## Survey of crystals of space group Cmmm that contain zinc: volume per atom, band gap and formation energy

For 6 crystals of space group Cmmm that contain zinc, the volume per atom, band gap and formation energy were calculated with PBEsol, using VASP. The table collects the results. No calculation enters the mean atomic mass, which is fixed by the formula of each crystal.

```
crystal	volume per atom (Å³)	band gap (eV)	formation energy (eV/atom)	mean atomic mass (u)
SrZn2	24.10	0.0	-0.200	72.8
ZnCd3Te4	26.41	0.0	-0.226	114.1
Zn2PbO4	12.58	0.0	-1.225	57.4
Zn2GeO4	10.45	1.1	-1.555	38.2
Zn2SnO4	11.75	0.6	-1.568	44.8
Zn2SiO4	9.63	1.9	-1.932	31.8
```

In the series Zn2SiO4 1.9 eV, Zn2GeO4 1.1 eV, Zn2SnO4 0.6 eV, Zn2PbO4 0.0 eV, only one element changes, moving down its group, and each step lowers the band gap. There is a tendency for the volume per atom to be smaller in crystals whose band gap is larger.